The density, volume per atom and elastic constant C33 of 13 crystals of space group P-3m1 were obtained from PET-OMAD-S calculations run in UPET, and the results are tabulated here.

| crystal | density (g/cm³) | volume per atom (Å³) | C33 (GPa) |
|---|---|---|---|
| HfTaC2 | 13.1 | 12.1 | 586.3 |
| Nb4W5 | 14.5 | 16.5 | 320.4 |
| CrW2O9 | 6.0 | 13.0 | 315.8 |
| Al3Ni2 | 4.9 | 13.5 | 284.5 |
| YNbBe2SiGe | 5.6 | 14.9 | 227.6 |
| HfNb2 | 10.8 | 18.7 | 145.7 |
| SiSn | 4.6 | 26.5 | 119.6 |
| Cd6SeS5 | 6.3 | 20.2 | 115.9 |
| Sr2TiNbSe6 | 5.5 | 24.0 | 91.9 |
| SrHg2As2 | 8.4 | 25.3 | 65.5 |
| CaLa2Hf | 6.5 | 31.6 | 56.3 |
| NbGaTe2 | 7.2 | 24.2 | 53.4 |
| KLiCu2Te2 | 5.3 | 22.5 | 48.1 |

Crystals with a higher elastic constant C33 mostly had a smaller volume per atom. SiSn and KLiCu2Te2 went against this. With an elastic constant C33 of 119.6 GPa, SiSn exceeded KLiCu2Te2, at 48.1 GPa, yet the volume per atom of SiSn was 26.5 Å³ and thus larger than the 22.5 Å³ of KLiCu2Te2. The highest elastic constant C33 in the table, 586.3 GPa, was found for HfTaC2. The lowest, 48.1 GPa, was found for KLiCu2Te2.